Results for films with (010) faces: mean nearest-neighbour distance and surface energy

The table lists 12 films with (010) faces with their mean nearest-neighbour distance and surface energy. All values were calculated with PET-OMAD-S in UPET.

| crystal | crystal structure | film | mean nearest-neighbour distance (Å) | surface energy (J/m²) |
|---|---|---|---|---|
| Bi2Sb2Te5Se(010) | Cm | 4.3 Å | 2.7652 | 0.27 |
| SnS(010) | Pnma | 8.0 Å | 2.5603 | 0.40 |
| Ca2ZrSnS6(010) | P2_1/c | 14.0 Å | 2.5239 | 0.58 |
| SrAl2Ga2(010) | Imm2 | 4.5 Å | 2.7295 | 0.78 |
| ZrTiS4(010) | P2_1/m | 5.5 Å | 2.3321 | 0.87 |
| HfTi2CN2(010) | Imm2 | 6.5 Å | 2.1097 | 1.66 |
| ZrTiGe2(010) | Amm2 | 3.9 Å | 2.6701 | 1.75 |
| Pt2SiGe(010) | Pmc2_1 | 18.3 Å | 2.4183 | 1.87 |
| SiO2(010) | Pna2_1 | 10.7 Å | 1.5966 | 1.99 |
| Nb2AsP(010) | Pc | 14.3 Å | 2.5137 | 1.99 |
| HfTiSi2(010) | Pmc2_1 | 10.2 Å | 2.4990 | 2.40 |
| LiBC5(010) | Amm2 | 11.5 Å | 1.5211 | 3.60 |

At the top of the range lies LiBC5(010), with a surface energy of 3.60 J/m². At the bottom lies Bi2Sb2Te5Se(010), with 0.27 J/m². On the whole, the mean nearest-neighbour distance is smaller where the surface energy is higher. This is a tendency, not a law. Not every pair follows this. Nb2AsP(010) has a surface energy of 1.99 J/m², and HfTi2CN2(010) one of 1.66 J/m². The mean nearest-neighbour distance of Nb2AsP(010) is larger, however, at 2.5137 Å compared with 2.1097 Å. We may divide the table into two groups. The 3 crystals that contain sulfur have a mean surface energy of 0.62 J/m². The others have one of 1.81 J/m².